The table lists density, volume per atom and band gap for 10 crystals that contain oxygen, all calculated with PBE in SIESTA 5.4.2.

```
crystal             density (g/cm³)  volume per atom (Å³)  band gap (eV)
K2CO3 (P6_3/mmc)                2.3                16.985           3.42
NaAlSi2O6 (C2/c)                3.2                10.412           5.19
CaCuSO (Pmmm)                   3.8                16.702           0.00
SnO2 (I-42d)                    3.9                21.501           2.11
VMn3O8 (C2/m)                   5.0                 9.579           0.00
Ba2NbFeO6 (P4/mmm)              6.2                13.816           0.00
HfTiRu2O8 (P2/m)                6.8                11.325           0.00
BaZr2PbO6 (Pmm2)                6.8                15.104           3.25
ZnCd5O6 (P2/m)                  7.7                13.034           0.00
BaHf2PbO6 (Pmm2)                9.0                14.744           3.36
```

The largest volume per atom in the table is that of SnO2 (21.501 Å³), the smallest that of VMn3O8 (9.579 Å³). No clear trend links the volume per atom to the band gap here. PBE tends to give band gaps below the measured values.